This table covers 9 films with (11-20) faces that contain silicon. For each crystal it gives the mean nearest-neighbour distance and surface energy. The values come from calculations with PET-OMat-S in UPET.

```
crystal            crystal structure    film  mean nearest-neighbour distance (Å)  surface energy (J/m²)
MoSiC2(11-20)                 P6_3mc   7.8 Å                                 1.89                    1.9
CoNiSi3Ge(11-20)                 R3m   3.9 Å                                 2.31                    1.3
PdPtSi4(11-20)                  R-3m   6.5 Å                                 2.50                    0.9
BaSi2(11-20)                   P-3m1  10.1 Å                                 2.74                    0.4
ZrSiC2(11-20)                    R3m   4.9 Å                                 1.93                    1.4
WSi2(11-20)                   P6_422  10.0 Å                                 2.54                    1.9
CoNiPt2Si2(11-20)                R3m   3.8 Å                                 2.28                    1.7
ZrBeSi(11-20)               P6_3/mmc   7.4 Å                                 2.37                    2.2
Si7C(11-20)                      R3m   3.7 Å                                 2.11                    0.8
```

The surface energy does not tell us much about the mean nearest-neighbour distance here. The surface energy ranges from 0.4 J/m² for BaSi2(11-20) to 2.2 J/m² for ZrBeSi(11-20).